In the table below, 10 crystals that contain potassium are listed together with their volume per atom and density, which were calculated with PBE using VASP. The values of the mean atomic mass follow directly from the chemical formula and are not calculated results.

| crystal | volume per atom (Å³) | mean atomic mass (u) | density (g/cm³) |
|---|---|---|---|
| KNa (Pmma) | 53.77 | 31.0 | 1.0 |
| K2Li2C (P6/mmm) | 33.19 | 20.8 | 1.0 |
| K2H (I4/mcm) | 34.75 | 26.4 | 1.3 |
| K3TeH (P6mm) | 55.22 | 49.2 | 1.5 |
| K4Sn (I-43m) | 61.60 | 55.0 | 1.5 |
| K4CuPb (P-43m) | 71.53 | 71.2 | 1.7 |
| KI (P-3m1) | 46.74 | 83.0 | 2.9 |
| KY3Hg (P4/mmm) | 51.56 | 101.3 | 3.3 |
| KPd2Se2I (I-4m2) | 28.73 | 89.5 | 5.2 |
| KNb2W2 (P4mm) | 20.23 | 118.5 | 9.7 |

A higher mean atomic mass tends to go with a higher density in this table. This does not hold for KNa and K2H. The mean atomic mass of KNa is higher (31.0 u against 26.4 u), but its density is lower (1.0 g/cm³ against 1.3 g/cm³). Heavier atoms would by themselves give KNa the higher density. The volume per atom of KNa, 53.77 Å³, is however sufficiently above that of K2H, 34.75 Å³, that KNa is the less dense crystal, as follows from density being mean atomic mass divided by volume per atom.